## Computed band gap, mean nearest-neighbour distance and density of crystals that contain aluminium

The table lists the band gap, mean nearest-neighbour distance and density of 12 crystals that contain aluminium, calculated with PBE+D3(BJ) in SIESTA. The mean atomic mass follows from the formula alone and does not depend on the calculations.

\begin{tabular}{lrrrr}
\hline
crystal & band gap (eV) & mean nearest-neighbour distance (Å) & density (g/cm³) & mean atomic mass (u) \\
\hline
Al2CS (P3m1) & 1.611 & 2.0398 & 2.6 & 24.5 \\
Al3BP4 (P-43m) & 1.079 & 2.1685 & 2.5 & 27.0 \\
AlCuF4 (Cmmm) & 0.614 & 1.8868 & 3.8 & 27.8 \\
Zn2Al3GaO8 (R-3m) & 3.580 & 1.9401 & 4.9 & 29.2 \\
Al3GaP4 (P-43m) & 1.601 & 2.3675 & 2.8 & 34.3 \\
Zn3AlGaN4 (Cc) & 0.938 & 1.8964 & 4.5 & 38.8 \\
Al2Ga2AsP3 (Fmm2) & 1.434 & 2.3771 & 3.6 & 45.2 \\
GaAlAs2 (Cm) & 1.111 & 2.4665 & 4.4 & 61.6 \\
Al2In3As3P2 (R3m) & 0.558 & 2.5053 & 4.5 & 68.5 \\
GaAlSb2 (P3m1) & 0.269 & 2.6662 & 4.8 & 85.1 \\
AlGa3Sb4 (Amm2) & 0.199 & 2.6707 & 5.1 & 90.4 \\
AlGa3In2Sb6 (P3m1) & 0.000 & 2.6993 & 5.3 & 99.7 \\
\hline
\end{tabular}

AlGa3In2Sb6 has the largest mean nearest-neighbour distance in the table, and AlCuF4 has the smallest mean nearest-neighbour distance. A larger mean nearest-neighbour distance is, in most cases, accompanied by a higher mean atomic mass. Compared with Zn3AlGaN4, Al3BP4 has a larger mean nearest-neighbour distance (2.1685 Å against 1.8964 Å) but a lower mean atomic mass (27.0 u against 38.8 u), contrary to the trend. Calculations of this kind do not show whether all of these crystals can be made, and some exist only on paper.